Table of density and mean nearest-neighbour distance, calculated with SevenNet-l3i5+D3(BJ) in SevenNet 0.13.0, covering 9 crystals of 5 elements. Mean atomic mass comes straight from the formula, not from the calculations.

```
crystal                density (g/cm³)  mean atomic mass (u)  mean nearest-neighbour distance (Å)
BaTiSnPbO6 (F-43m)               7.554                    61                                 2.17
BaTiSnPbO6 (P4/nmm)              7.549                    61                                 2.16
BaPbIClF2 (Pm)                   5.967                    91                                 2.80
Zn4Si2GeSnN8 (P1)                5.646                    39                                 1.86
RbHf2AlS4O2 (Cmmm)               5.121                    63                                 2.25
Sr3TaAl3Si2O14 (P321)            4.516                    35                                 1.82
BaGaBCl2O3 (P6_3/m)              4.167                    42                                 1.92
Mg5Zn3TeSeS6 (Cm)                3.268                    45                                 2.41
Ca3LiMgB3N6 (R-3m)               2.737                    19                                 1.71
```

Of all entries, BaPbIClF2 shows the largest mean nearest-neighbour distance (2.80 Å) and Ca3LiMgB3N6 the smallest (1.71 Å). There is a general tendency here for a larger mean nearest-neighbour distance to go with a higher mean atomic mass. Against the trend, Mg5Zn3TeSeS6 has a mean atomic mass of 45 u, lower than the 61 u of BaTiSnPbO6 (F-43m), even though its mean nearest-neighbour distance of 2.41 Å is larger than the 2.17 Å of BaTiSnPbO6 (F-43m).